**Effective hole mass and volume per atom of crystals that contain indium**

The table below lists the effective hole mass and volume per atom of 8 crystals that contain indium, all calculated with PBEsol in Quantum ESPRESSO. Not every crystal in this set is necessarily one that can be made. Calculations like these do not settle that question, and some of the entries exist only on paper.

| crystal | hole mass (mₑ) | volume per atom (Å³) |
|---|---|---|
| InAlN2 (Pca2_1) | 0.58 | 12.674 |
| InI (Cmcm) | 0.19 | 34.638 |
| AlInCu2O4 (P2/m) | 1.10 | 11.682 |
| GaIn2AsP2 (Imm2) | 0.10 | 24.363 |
| YSc4InN6 (Pm) | 0.41 | 11.906 |
| AlGaIn2P4 (P-4m2) | 0.20 | 22.643 |
| Al3InAs4 (Pm) | 0.21 | 24.088 |
| Sc3Ga2InN6 (Cm) | 0.63 | 10.879 |

The volume per atom and the effective hole mass mostly move in opposite directions here. Not every pair fits. InAlN2 has a volume per atom of 12.674 Å³ and YSc4InN6 one of 11.906 Å³, so the volume per atom of InAlN2 is larger, but the effective hole mass of InAlN2 is larger: 0.58 mₑ, compared with 0.41 mₑ for YSc4InN6.